The table below lists the calculated lattice parameter c and bulk modulus of 9 crystals of the NiAs type, obtained with PBEsol in VASP.

```
crystal  c (Å)  bulk modulus (GPa)
LaI       9.45               52.13
SnTe      7.80               43.03
YSb       7.41               63.62
NbS       6.60              199.73
SrO       6.17               90.27
RhBi      5.63              132.17
CoBi      5.25              124.01
CoSb      5.12              152.79
CoAs      4.95              185.46
```

Of all entries, NbS shows the highest bulk modulus, 199.73 GPa, and SnTe the lowest, 43.03 GPa. In this set the lattice parameter c and the bulk modulus pull in opposite directions: where the lattice parameter c is larger, the bulk modulus is mostly lower. Not every crystal follows this pattern. Compare NbS and CoBi, whose lattice parameter c values are 6.60 Å and 5.25 Å, respectively. Although the lattice parameter c of NbS is larger, its bulk modulus (199.73 GPa) is higher than that of CoBi (124.01 GPa). When a single element is replaced by the next heavier member of its group, the bulk modulus decreases each time (CoAs 185.46 GPa, CoSb 152.79 GPa, CoBi 124.01 GPa).